The table below lists the change in volume per atom, distance to the site's neighbours and maximum gap near the Fermi level of 7 point defects in crystals that contain titanium, all calculated with r2SCAN+rVV10 in the unnamed code.

| crystal | crystal structure | defect | change in volume (%) | mean distance to neighbours (Å) | max. gap near the Fermi level (eV) |
|---|---|---|---|---|---|
| TiSi2O6 | C222 | Ta-doped, cell of 36 atoms | 0.5 | 1.9008 | 3.131 |
| TiAl2O5 | Cmcm | S-doped, cell of 48 atoms | 4.3 | 2.2463 | 2.722 |
| PbTiO3 | P4mm | Zr-doped, cell of 40 atoms | 1.1 | 2.2692 | 2.612 |
| SrTiO3 | cubic perovskite | H-doped, cell of 40 atoms | 0.2 | 2.0104 | 2.437 |
| TiNiO3 | R-3 | 25% Fe | 0.8 | 2.0802 | 1.522 |
| TiSn3S8 | R-3m | Nb-doped, cell of 48 atoms | -0.2 | 2.4831 | 0.712 |
| TiS2 | CdI2 type | 5.56% Br | 1.8 | 2.6756 | 0.379 |

Crystals with a larger maximum gap near the Fermi level mostly show a smaller distance to the site's neighbours, even if a few do not follow this pattern. One exception is S-doped TiAl2O5: its maximum gap near the Fermi level of 2.722 eV is larger than that of H-doped SrTiO3 (2.437 eV), but its distance to the site's neighbours, 2.2463 Å, is larger than the 2.0104 Å of H-doped SrTiO3.